**Tabulated maximum atomic spin moment and density for crystals of space group R-3m**

Each of the 12 crystals of space group R-3m in the table has been treated with AM05 in VASP, and the maximum atomic spin moment and density given there are the results of these calculations.

| crystal | max. spin moment of an atom (μB) | density (g/cm³) |
|---|---|---|
| CoIr | 1.3 | 16.9 |
| NiPt | 0.7 | 16.3 |
| NiAu | 0.4 | 15.3 |
| Ru3Pb2Se2 | 0.3 | 11.0 |
| FeRu | 1.5 | 10.9 |
| CoPd | 1.9 | 10.8 |
| NiCu | 0.2 | 9.5 |
| CoCu3 | 1.5 | 9.4 |
| FeCoNi2 | 2.4 | 9.2 |
| NiO | 1.2 | 7.1 |
| CoNiSe2 | 0.5 | 6.7 |
| CoNiS2 | 0.5 | 5.2 |

The largest maximum atomic spin moment in the table, 2.4 μB, belongs to FeCoNi2, whereas NiCu has the smallest, 0.2 μB. Across these crystals, maximum atomic spin moment and density appear to vary independently of one another.